### Crystals of the CsCl type: calculated lattice parameter a, elastic constant C11, elastic constant C12 and elastic constant C44

Here we look at 9 crystals of the CsCl type. Their lattice parameter a, elastic constant C11, elastic constant C12 and elastic constant C44, as listed below, are results of calculations with SevenNet-0, performed in SevenNet.

```
crystal   a (Å)  C11 (GPa)  C12 (GPa)  C44 (GPa)
FeRh     3.0137      197.3        218      76.41
HfRu     3.2475      232.1        186      30.63
MgAu     3.3072       85.6         81      28.75
CdAg     3.4003       59.0         74      20.12
LiMg     3.4302       33.4         25      20.22
ScAg     3.4455       84.2         72      21.78
ScCd     3.5462       70.9         60      22.45
NaAg     3.5615       18.2         26      19.91
BaZn     4.1188       26.9         13       9.41
```

Broadly speaking, the elastic constant C12 decreases as the lattice parameter a increases in this set, so that a larger lattice parameter a generally means a lower elastic constant C12. The tendency does not hold for every pair. Compare ScCd and LiMg: ScCd has the larger lattice parameter a (3.5462 Å against 3.4302 Å), while its elastic constant C12 is higher (60 GPa against 25 GPa). Among these crystals, the lattice parameter a is largest for BaZn and smallest for FeRh, with values of 4.1188 Å and 3.0137 Å respectively.